## Computed density of states near the Fermi level and work function of films with (110) faces

The following table collects the calculated density of states near the Fermi level and work function of 8 films with (110) faces. The calculations were carried out in GPAW at the WC level. Before these calculations, the structures were relaxed with PBEsol.

```
crystal       crystal structure                    film  DOS within 0.2 eV of the Fermi level (states/eV per atom)  work function (eV)
Al2Pt(110)                    –  8 Å, Al at the surface                                                      0.436               4.519
Si(110)                I4_1/amd                  16.9 Å                                                      0.438               4.776
AlGaAu(110)        half-Heusler                   4.3 Å                                                      0.460               4.489
ZrN(110)              rock salt                   8.0 Å                                                      0.487               2.784
SnPb(110)                  Pmma                  11.8 Å                                                      0.562               3.791
TiFeRu2(110)                  –  9 Å, Fe at the surface                                                      0.804               4.727
AlGaRu2(110)             P4/mmm                   8.4 Å                                                      0.977               4.744
Ni(110)                     fcc                   7.3 Å                                                      1.739               4.574
```

For the crystals in the table, the work function does not follow the density of states near the Fermi level in any evident way.